### A table of elastic constant C44, Debye temperature, maximum zone-centre phonon frequency without LO shift and effective electron mass for crystals of three elements

In this example we consider 13 crystals of three elements. For each of them the elastic constant C44, Debye temperature, maximum zone-centre phonon frequency without LO shift and effective electron mass were calculated at the r2SCAN level using VASP, and the results are collected in the following table.

```json
[
  {"crystal": "AlIn4Sb5 (I-4m2)", "C44 (GPa)": 31.2, "elastic Debye temperature (K)": 218.1, "max. phonon at Γ, no LO shift (cm⁻¹)": 306, "electron mass (mₑ)": 0.02},
  {"crystal": "HfNiSi (half-Heusler)", "C44 (GPa)": 98.4, "elastic Debye temperature (K)": 429.0, "max. phonon at Γ, no LO shift (cm⁻¹)": 308, "electron mass (mₑ)": 0.64},
  {"crystal": "ZrCoAs (half-Heusler)", "C44 (GPa)": 82.7, "elastic Debye temperature (K)": 447.0, "max. phonon at Γ, no LO shift (cm⁻¹)": 253, "electron mass (mₑ)": 2.22},
  {"crystal": "GaInP2 (R3m)", "C44 (GPa)": 38.3, "elastic Debye temperature (K)": 361.6, "max. phonon at Γ, no LO shift (cm⁻¹)": 358, "electron mass (mₑ)": 0.11},
  {"crystal": "GaBN2 (P-4m2)", "C44 (GPa)": 212.6, "elastic Debye temperature (K)": 946.4, "max. phonon at Γ, no LO shift (cm⁻¹)": 944, "electron mass (mₑ)": 0.46},
  {"crystal": "SrTiO3 (cubic perovskite)", "C44 (GPa)": 122.0, "elastic Debye temperature (K)": 704.7, "max. phonon at Γ, no LO shift (cm⁻¹)": 540, "electron mass (mₑ)": 0.60},
  {"crystal": "ScNiSb (half-Heusler)", "C44 (GPa)": 70.3, "elastic Debye temperature (K)": 412.1, "max. phonon at Γ, no LO shift (cm⁻¹)": 244, "electron mass (mₑ)": 0.80},
  {"crystal": "BeTeO4 (I-4)", "C44 (GPa)": 17.0, "elastic Debye temperature (K)": 293.3, "max. phonon at Γ, no LO shift (cm⁻¹)": 851, "electron mass (mₑ)": 0.65},
  {"crystal": "ZrPtGe (half-Heusler)", "C44 (GPa)": 79.9, "elastic Debye temperature (K)": 316.1, "max. phonon at Γ, no LO shift (cm⁻¹)": 212, "electron mass (mₑ)": 1.11},
  {"crystal": "MgHgS2 (P-4m2)", "C44 (GPa)": 25.5, "elastic Debye temperature (K)": 217.8, "max. phonon at Γ, no LO shift (cm⁻¹)": 349, "electron mass (mₑ)": 0.18},
  {"crystal": "InAgSe2 (I-42d)", "C44 (GPa)": 19.0, "elastic Debye temperature (K)": 171.9, "max. phonon at Γ, no LO shift (cm⁻¹)": 207, "electron mass (mₑ)": 0.06},
  {"crystal": "BaCu2S2 (I4/mmm)", "C44 (GPa)": 30.1, "elastic Debye temperature (K)": 301.2, "max. phonon at Γ, no LO shift (cm⁻¹)": 297, "electron mass (mₑ)": 0.29},
  {"crystal": "SrSnO3 (cubic perovskite)", "C44 (GPa)": 92.1, "elastic Debye temperature (K)": 559.4, "max. phonon at Γ, no LO shift (cm⁻¹)": 703, "electron mass (mₑ)": 0.23}
]
```

Broadly speaking, the elastic constant C44 increases with the Debye temperature in this set, so that a higher Debye temperature generally means a higher elastic constant C44. The trend does not hold for BeTeO4 and MgHgS2. Although the Debye temperature of BeTeO4 is higher (293.3 K compared with 217.8 K), its elastic constant C44 of 17.0 GPa is lower than the 25.5 GPa of MgHgS2. Among these crystals, the elastic constant C44 is highest for GaBN2 and lowest for BeTeO4, with values of 212.6 GPa and 17.0 GPa respectively. Averaged over the 3 crystals that contain indium, the elastic constant C44 comes to 29.5 GPa, compared with 83.1 GPa for the others.